The table lists change in volume per atom, distance to the site's neighbours and density of states near the Fermi level for 9 lead-doped crystals, calculated with PBE in Quantum ESPRESSO.

| crystal | crystal structure | defect | change in volume (%) | mean distance to neighbours (Å) | DOS within 0.4 eV of the Fermi level (states/eV per atom) |
|---|---|---|---|---|---|
| Li2CuP | P6_3/mmc | Pb-doped, cell of 32 atoms | 6.02 | 2.91 | 0.12 |
| SrCaCu2Sb2 | P-3m1 | Pb-doped, cell of 24 atoms | 4.98 | 2.95 | 0.20 |
| Sc3TiN4 | Pm-3m | Pb-doped, cell of 32 atoms | 4.77 | 2.49 | 0.16 |
| TaNbCN | Pmm2 | Pb-doped, cell of 32 atoms | 2.89 | 2.53 | 0.41 |
| Ti2AlN | P6_3/mmc | Pb-doped, cell of 32 atoms | 1.60 | 2.95 | 0.46 |
| Mo | bcc | Pb-doped, cell of 32 atoms | 1.37 | 2.84 | 0.63 |
| NaLiPt4 | F-43m | Pb-doped, cell of 24 atoms | 1.19 | 3.20 | 0.38 |
| SnP | P-3m1 | Pb-doped, cell of 36 atoms | 0.86 | 2.79 | 0.21 |
| Ru5Mo3 | Pmm2 | Pb-doped, +3% biaxial strain in the (001) plane, cell of 32 atoms | 0.70 | 2.88 | 0.97 |

Pb-doped NaLiPt4 has the largest distance to the site's neighbours in the table, 3.20 Å. The smallest distance to the site's neighbours, 2.49 Å, belongs to Pb-doped Sc3TiN4. The distance to the site's neighbours varies without clear regard to the density of states near the Fermi level.